## Films that contain strontium: calculated electron affinity, band gap, ionisation energy and surface energy

The table below lists 10 films that contain strontium together with their electron affinity, band gap, ionisation energy and surface energy, all of which were calculated with PBEsol in GPAW.

| crystal | crystal structure | film | electron affinity (eV) | band gap (eV) | ionisation energy (eV) | surface energy (J/m²) |
|---|---|---|---|---|---|---|
| Cs5Sr2Sb3(100) | I4/mmm | 11.7 Å | 1.93 | 0.191 | 2.1 | 0.274 |
| Sr2Ca2Bi2O(100) | Imm2 | 4.8 Å | 2.03 | 0.614 | 2.6 | 0.601 |
| SrHBr(100) | P4/nmm | 10.5 Å | 1.53 | 3.535 | 5.1 | 0.509 |
| BaSrO4(100) | Pmn2_1 | 5.1 Å | 0.93 | 2.459 | 3.4 | 0.444 |
| SrZn2Sb2(10-11) | P-3m1 | 6.9 Å | 3.79 | 0.507 | 4.3 | 0.619 |
| SrCu2SiS4(100) | I-42m | 12.3 Å | 3.26 | 1.554 | 4.8 | 0.400 |
| Sr2MgB2O6(100) | C2/m | 3.9 Å | 1.42 | 2.742 | 4.2 | 1.073 |
| Sr2IN(11-20) | R-3m | 7.9 Å | 1.88 | 1.005 | 2.9 | 0.519 |
| SrZrO3(100) | Pnma | 5.8 Å | 1.72 | 3.372 | 5.1 | 1.125 |
| SrH2(001) | Pnma | 14.4 Å | 1.32 | 2.874 | 4.2 | 0.625 |

- On the whole, the ionisation energy and the band gap rise together: where the ionisation energy is higher, the band gap is mostly larger too, with some exceptions.
- SrZn2Sb2(10-11) and BaSrO4(100) run against this tendency. SrZn2Sb2(10-11) has the higher ionisation energy (4.3 eV against 3.4 eV), while its band gap of 0.507 eV is smaller than the 2.459 eV of BaSrO4(100).
- The band gap ranges from 0.191 eV for Cs5Sr2Sb3(100) up to 3.535 eV for SrHBr(100), so these two crystals mark the smallest and the largest band gap in the table.